## Debye temperature and elastic constant C44 of crystals of two elements

Listed below are 10 crystals of two elements together with their Debye temperature and elastic constant C44. All values were obtained from PET-MAD-S 1.6 calculations performed in UPET.

```
crystal	structure	elastic Debye temperature (K)	C44 (GPa)
OsPb	P2_13	190	31.6
SiSn5	P-3m1	211	19.5
Ge4Sn	I-4m2	272	39.4
Ta3W4	R3	279	80.9
GaRu	CsCl type	379	83.2
InC	rock salt	391	50.6
Rh7Sn	Fm-3m	418	146.8
NiO	rock salt	429	52.1
NbS	NiAs type	488	158.2
HfB2	P6/mmm	652	222.9
```

Crystals with a higher Debye temperature tend to have a higher elastic constant C44 as well, although the relation is not strict. The tendency does not hold for InC and Ta3W4. Although the Debye temperature of InC is higher (391 K compared with 279 K), its elastic constant C44, 50.6 GPa, is lower than that of Ta3W4, 80.9 GPa. Values of the elastic constant C44 lie between 19.5 GPa, for SiSn5, and 222.9 GPa, for HfB2.